### Crystals of space group I-42m: effective electron mass, minimum direct gap and formation energy

Calculations with PBE, run in VASP 6.6.1, supplied the effective electron mass, minimum direct gap and formation energy of the 8 crystals of space group I-42m collected in the table below. One column stands apart: the mean atomic mass is read off the formula, not obtained from the calculations.

```
crystal    mean atomic mass (u)  electron mass (mₑ)  minimum direct gap (eV)  formation energy (eV/atom)
LaLuSc2O6                    50                 1.4                    3.457                       −3.40
BaCaZr2O6                    46                 1.0                    3.667                       −3.26
BaZrAl2O6                    38                 2.1                    3.006                       −2.88
KNbAg2S4                     59                 0.5                    0.904                       −0.70
TlAg2AsO4                    70                 0.6                    1.703                       −0.79
KLaSn2O6                     51                 0.3                    1.386                       −2.09
Li3AsTe4                     76                 0.6                    0.681                       −0.47
LuYGa2O6                     50                 1.0                    3.743                       −2.58
```

The highest formation energy in the table belongs to Li3AsTe4, at −0.47 eV/atom, while LaLuSc2O6 sits at the other end with −3.40 eV/atom. Broadly speaking, a higher formation energy goes hand in hand with a higher mean atomic mass in this table. The comparison between BaZrAl2O6 and LaLuSc2O6 breaks the pattern. The formation energy is −2.88 eV/atom for BaZrAl2O6 and −3.40 eV/atom for LaLuSc2O6, but the mean atomic mass of BaZrAl2O6, 38 u, is lower than the 50 u found for LaLuSc2O6.